This table covers minimum direct gap and mean nearest-neighbour distance for 17 crystals that contain bromine. The numbers come from calculations. They were run in Quantum ESPRESSO 7.5 with PBEsol.

| crystal | minimum direct gap (eV) | mean nearest-neighbour distance (Å) |
|---|---|---|
| K5Br2Cl3 (R-3m) | 4.5 | 3.152 |
| PbHBrO (Pnma) | 3.1 | 1.774 |
| LiBr (NiAs type) | 5.0 | 2.703 |
| AgBr (wurtzite) | 0.9 | 2.658 |
| CaBr2 (fluorite) | 3.7 | 3.048 |
| Tl2BrCl (R-3m) | 1.9 | 3.195 |
| Li5Br4F (I4/mmm) | 3.7 | 2.377 |
| Cs2CdPbBr6 (Fm-3m) | 2.5 | 3.010 |
| Cs3BrCl2 (P-3m1) | 4.6 | 3.533 |
| CsSrBr3 (Pnma) | 4.6 | 3.114 |
| CaBr2 (rutile) | 4.4 | 2.866 |
| Na4Br3Cl (Pm-3m) | 4.2 | 2.931 |
| CsGeBr3 (cubic perovskite) | 0.3 | 2.960 |
| CsGeI2Br (Pmmm) | 1.7 | 3.075 |
| Na5Br2Cl3 (C2/m) | 4.5 | 2.813 |
| BaBrF (P4/nmm) | 4.7 | 2.889 |
| InTl2Br3 (Cmmm) | 1.1 | 3.373 |

LiBr has the largest minimum direct gap in the table, at 5.0 eV. CsGeBr3 has the smallest, at 0.3 eV. The minimum direct gap and the mean nearest-neighbour distance show no clear relation in this table. These calculations do not show whether every crystal here can be made. Some exist only on paper.